Here are the change in volume per atom and distance to the site's neighbours I got for 21 point defects in crystals that contain magnesium. All values were calculated in the unnamed plane-wave code with r2SCAN.

```
crystal,crystal structure,defect,change in volume (%),mean distance to neighbours (Å)
Mg2Zn3CdO6,P3m1,16.7% Ga,4.7,2.057
Mg2C,antifluorite,"Ge-doped, cell of 48 atoms",-0.4,2.186
MgCu2SiS4,Pmn2_1,"Se-doped, cell of 32 atoms",1.0,2.409
MgCd5Te6,P3m1,"Cu-doped, cell of 36 atoms",-1.9,2.603
Mg3TeS2,P3m1,"Sb-doped, cell of 24 atoms",2.5,2.998
Mg2Pt,I4/mcm,"Al-doped, cell of 24 atoms",-0.9,2.576
La2Mg17,R-3m,"Ba-doped, cell of 38 atoms",1.7,3.851
MgCN2,P6_3/mmc,25% B,0.5,1.326
MgCdSn2O6,R3,"Bi-doped, cell of 40 atoms",1.9,2.226
Mg3Sb2,P-3m1,"In-doped, cell of 45 atoms",0.5,3.043
Mg2VO4,spinel,12.5% Cl,9.2,2.277
MgF2,rutile,"H-doped, cell of 24 atoms",-0.2,1.964
MgSiP2,I-42d,"Sb-doped, cell of 64 atoms",1.3,2.542
MgZn5O6,Cm,10% Fe,0.6,1.982
Ca2Mg4AsN3,Cm,"Na-doped, cell of 30 atoms",-0.7,2.688
Mg2PN3,Cmc2_1,25% Sb,11.7,2.517
MgSe,wurtzite,"Bi-doped, cell of 48 atoms",1.9,2.953
KNaMg2F6,P4/mmm,"Cs-doped, cell of 40 atoms",2.3,2.914
MgZnCd2Te4,Amm2,"Sb-doped, cell of 32 atoms",-0.1,2.735
MgO,rock salt,"Hf-doped, cell of 54 atoms",1.9,2.221
Mg2GeO4,spinel,"P-doped, cell of 56 atoms",3.3,2.116
```

Across these crystals, knowing the distance to the site's neighbours told little about the change in volume per atom. Sb-doped MgSiP2 and Mg2PN3 with 25% Sb had nearly the same distance to the site's neighbours (2.542 Å and 2.517 Å) but clearly different change in volume per atom: 1.3 % against 11.7 %.